**Calculated mean nearest-neighbour distance and density of states near the Fermi level for films with (001) faces that contain copper**

This table covers 12 films with (001) faces that contain copper. Their mean nearest-neighbour distance and density of states near the Fermi level were calculated in VASP 6.6.1 at the PBE level.

| crystal | crystal structure | film | mean nearest-neighbour distance (Å) | DOS within 0.2 eV of the Fermi level (states/eV per atom) |
|---|---|---|---|---|
| CuS(001) | Cmcm | 21.9 Å | 2.210 | 0.255 |
| Cu(001) | fcc | 14.5 Å | 2.550 | 0.322 |
| Cu4SnSb(001) | – | 12 Å, Sn at the surface | 2.617 | 0.359 |
| Cu2As(001) | P4/nmm | 17.8 Å | 2.527 | 0.415 |
| NiCu3Ag(001) | – | 11 Å, Ag at the surface | 2.522 | 0.485 |
| NiCu5(001) | P2/m | 12.5 Å | 2.525 | 0.489 |
| InCuHg2P2(001) | – | 7 Å, Hg at the surface | 2.827 | 0.515 |
| CuS2(001) | Pa-3 | 8.7 Å | 2.165 | 0.613 |
| Ni3CuSn2(001) | – | 13 Å, Sn at the surface | 2.545 | 0.748 |
| Fe3Cu2(001) | – | 9 Å, Cu at the surface | 2.460 | 0.937 |
| AlCu2Ru2(001) | – | 7 Å, Cu at the surface | 2.595 | 1.117 |
| Cu2Rh(001) | I4/mmm | 10.9 Å | 2.584 | 1.149 |

In this set, the density of states near the Fermi level is highest for Cu2Rh(001) (1.149 states/eV per atom) and lowest for CuS(001) (0.255 states/eV per atom). Within this set, mean nearest-neighbour distance and density of states near the Fermi level appear unrelated. Compare Cu(001) and Ni3CuSn2(001). Their mean nearest-neighbour distances are close, 2.550 Å and 2.545 Å, yet their densities of states near the Fermi level are 0.322 states/eV per atom and 0.748 states/eV per atom.